The minimum optical phonon frequency, density and mean nearest-neighbour distance in this table come from r2SCAN calculations in the unnamed code and cover 17 crystals of two elements.

| crystal | structure | min. optical phonon at Γ (cm⁻¹) | density (g/cm³) | mean nearest-neighbour distance (Å) |
|---|---|---|---|---|
| WMo3 | Fm-3m | 174.49 | 12.47 | 2.733 |
| GaAs | Pa-3 | 71.41 | 5.70 | 2.414 |
| TaW7 | Im-3m | 139.41 | 18.91 | 2.756 |
| NiMo | Pmma | 61.59 | 9.97 | 2.581 |
| SnPb3 | C2/m | 21.61 | 10.15 | 3.391 |
| RuSe2 | rutile | −46.75 | 7.06 | 2.446 |
| CrSi2 | P6_422 | 209.33 | 5.17 | 2.452 |
| TaMn2 | P6_3/mmc | 71.74 | 12.55 | 2.483 |
| Pd2Pt | I4/mmm | 112.52 | 15.04 | 2.765 |
| Cu2Au | cubic Laves | 57.52 | 13.32 | 2.566 |
| Si3Sb4 | P6_3/m | −118.13 | 4.19 | 2.622 |
| SiO2 | P6_222 | −74.08 | 2.44 | 1.608 |
| Zr2N | CdI2 type | 146.17 | 6.62 | 2.281 |
| FeCo2 | I4/mmm | 162.05 | 8.64 | 2.450 |
| Zr3Ag | I4/mmm | 69.49 | 7.44 | 3.044 |
| SiGe7 | Pmm2 | 80.51 | 4.96 | 2.429 |
| LaZn2 | P6/mmm | 116.48 | 6.55 | 2.853 |

Between density and minimum optical phonon frequency there is no clear pattern in this table. Of all entries, CrSi2 has the highest minimum optical phonon frequency, at 209.33 cm⁻¹, and Si3Sb4 has the lowest, at −118.13 cm⁻¹.

The table gives imaginary phonon frequencies with a minus sign. I take any such value to mean that the structure is not stable in this form.